# Results for nitrogen-doped crystals: change in volume per atom, substitution energy and distance to the site's neighbours

The table below lists the change in volume per atom, substitution energy and distance to the site's neighbours of 17 nitrogen-doped crystals, as they were calculated with PET-MAD-S 1.6 in UPET.

| crystal | crystal structure | defect | change in volume (%) | substitution energy (eV) | mean distance to neighbours (Å) |
|---|---|---|---|---|---|
| Ba2Ag2CS | P-6m2 | N-doped, cell of 24 atoms | 1.98 | -2.71 | 2.899 |
| AcH2 | fluorite | N-doped, cell of 48 atoms | 0.90 | -1.45 | 2.453 |
| ZrHfC2 | R-3m | N-doped, cell of 28 atoms | -0.61 | -2.35 | 2.348 |
| HfC | rock salt | N-doped, cell of 32 atoms | -0.45 | -2.30 | 2.333 |
| Zr2AlC | P6_3/mmc | N-doped, cell of 32 atoms | -0.69 | -2.02 | 2.286 |
| Si3Ge3SnC | Pmm2 | N-doped, cell of 32 atoms | 0.92 | -1.52 | 2.151 |
| Ti8C5 | R-3m | N-doped, cell of 26 atoms | -0.90 | -2.26 | 2.150 |
| Si3Ge5 | P-43m | N-doped, cell of 32 atoms | -3.53 | 2.01 | 2.111 |
| Ti2CO | R-3m | N-doped, cell of 28 atoms | -0.24 | -1.45 | 2.094 |
| SiC | I4/mmm | N-doped, +2% biaxial strain in the (001) plane, cell of 32 atoms | 0.01 | -1.46 | 2.073 |
| Si4GeC | Cm | N-doped, cell of 36 atoms | -0.17 | -0.36 | 2.017 |
| V2AlC | P6_3/mmc | N-doped, cell of 32 atoms | -0.48 | -1.26 | 2.003 |
| SiGe | zinc blende | N-doped, cell of 32 atoms | -4.46 | 1.39 | 1.984 |
| Si4GeC3 | P-43m | N-doped, cell of 32 atoms | -0.38 | -0.43 | 1.978 |
| ZnS | wurtzite | N-doped, cell of 36 atoms | -2.61 | 3.07 | 1.949 |
| Si3GeC2 | I-4m2 | N-doped, cell of 30 atoms | -0.18 | 0.21 | 1.940 |
| Cu3AsSe4 | I-42m | N-doped, cell of 32 atoms | -4.13 | 1.85 | 1.928 |

The largest distance to the site's neighbours in the table was that of N-doped Ba2Ag2CS, 2.899 Å, and the smallest was that of N-doped Cu3AsSe4, 1.928 Å. In most cases, a crystal with a higher substitution energy than another had a smaller distance to the site's neighbours. One exception was N-doped Si3Ge5: its substitution energy was higher than that of N-doped Si4GeC3 (2.01 eV against -0.43 eV), yet its distance to the site's neighbours, 2.111 Å, was larger than the 1.978 Å of N-doped Si4GeC3. Each defect was neutral, and its energy was taken relative to the pure elements with which atoms were exchanged.